The table below collects the maximum shift of a host atom, maximum gap near the Fermi level and outward shift of the neighbours for 10 point defects in crystals that contain antimony, computed with PBEsol in VASP 6.6.1.

```
crystal      crystal structure                                                                         defect  max. shift of a host atom (Å)  max. gap near the Fermi level (eV)  mean outward shift of neighbours (Å)
BiSbSe3                      –                                            Sb vacancy, sheet, cell of 34 atoms                          0.186                                0.82                                 0.040
AlGa2InSb4                Pmm2  Al-on-In antisite, −2.25% biaxial strain in the (100) plane, cell of 32 atoms                          0.116                                0.22                                -0.111
Al3Sb2As                  Imm2                                            Al-on-As antisite, cell of 30 atoms                          0.125                                0.59                                 0.064
Sb4Te4SeS                    –                              Sb vacancy (site 2 of 4), sheet, cell of 19 atoms                          0.300                                0.65                                 0.085
Al5GaSb6                    Pm                                     Al vacancy (site 4 of 5), cell of 23 atoms                          0.350                                0.54                                -0.273
AlSb                  wurtzite        Al vacancy, −0.75% biaxial strain in the (0001) plane, cell of 35 atoms                          0.404                                0.84                                -0.320
SnBiSbS4                     –                                            Sn vacancy, sheet, cell of 27 atoms                          0.252                                0.30                                -0.004
GaAlSb2                  P-4m2                                                   Al vacancy, cell of 31 atoms                          0.360                                0.35                                -0.349
BiSb3Te3Se3                  –                    Se vacancy (next to 1 Bi and 5 Sb), sheet, cell of 19 atoms                          0.273                                0.42                                -0.130
B3SbAsP                   P3m1                                                   As vacancy, cell of 23 atoms                          0.903                                0.58                                 0.732
```

Of all the crystals here, the As vacancy in B3SbAsP gives the largest outward shift of the neighbours, 0.732 Å, and the Al vacancy in GaAlSb2 the smallest outward shift of the neighbours, -0.349 Å. Here the outward shift of the neighbours doesn't say much about the maximum gap near the Fermi level, and the two don't line up in any clear way. Averaging the outward shift of the neighbours over the 5 crystals that contain aluminium gives -0.198 Å. Over the others it gives 0.145 Å.